Here we give the minimum direct gaps of 12 crystals that contain cadmium. The values come from PBE calculations in VASP 6.6.1. The atomic positions and cells had been relaxed with PBEsol before these runs. The mean atomic mass comes from the formula alone, not from the calculations.

| crystal | structure | minimum direct gap (eV) | mean atomic mass (u) |
|---|---|---|---|
| Li4Cd2SiGeO8 | Pm | 2.97 | 30.1 |
| CdS | rock salt | 1.96 | 72.2 |
| CdS | wurtzite | 1.25 | 72.2 |
| Zn3CdTe4 | Pm | 1.09 | 102.4 |
| Mg3Cd3SeS5 | Pmm2 | 1.05 | 54.1 |
| CdSnTeS | P3m1 | 0.94 | 97.7 |
| CdPbSeS | R3m | 0.93 | 107.7 |
| CdTe | wurtzite | 0.80 | 120.0 |
| CdSe | wurtzite | 0.67 | 95.7 |
| ZnCdSi2Se6 | R3 | 0.62 | 70.8 |
| CaCd2As2 | P-3m1 | 0.37 | 82.9 |
| ZnCd3S4 | Cmmm | 0.27 | 66.4 |

Li4Cd2SiGeO8 has the largest minimum direct gap in the table, 2.97 eV. ZnCd3S4 has the smallest, 0.27 eV. Knowing the mean atomic mass of a crystal here does not tell us much about its minimum direct gap. Going down a group changes one element in CdS (wurtzite) 1.25 eV, CdSe 0.67 eV, CdTe 0.80 eV. The minimum direct gap does not simply rise or fall. Not every crystal here may be possible to make. Calculations of this kind cannot tell, and some are known only on paper.